# Table of effective electron mass, band gap and effective hole mass for crystals with the wurtzite structure

The table lists 8 crystals with the wurtzite structure together with their effective electron mass, band gap and effective hole mass, as calculated with PBE in Elk 10.4.9.

| crystal | electron mass (mₑ) | band gap (eV) | hole mass (mₑ) |
|---|---|---|---|
| CdTe | 0.055 | 0.6 | 0.16 |
| CdSe | 0.056 | 0.5 | 0.18 |
| CdS | 0.123 | 1.1 | 0.34 |
| GaN | 0.156 | 1.7 | 0.38 |
| AlN | 0.295 | 4.1 | 0.66 |
| BAs | 0.320 | 1.2 | 0.30 |
| BP | 0.351 | 1.1 | 0.36 |
| BN | 0.420 | 5.2 | 0.69 |

Where the effective hole mass is larger, the band gap is usually larger too. The trend does not hold for BP compared with BAs. With 0.36 mₑ against 0.30 mₑ, BP has the larger effective hole mass, but its band gap of 1.1 eV is smaller than that of BAs, which is 1.2 eV. None of the other crystals reaches the band gap of BN, which is 5.2 eV, and none goes below that of CdSe, which is 0.5 eV.

Band gaps from PBE usually fall short of the measured values.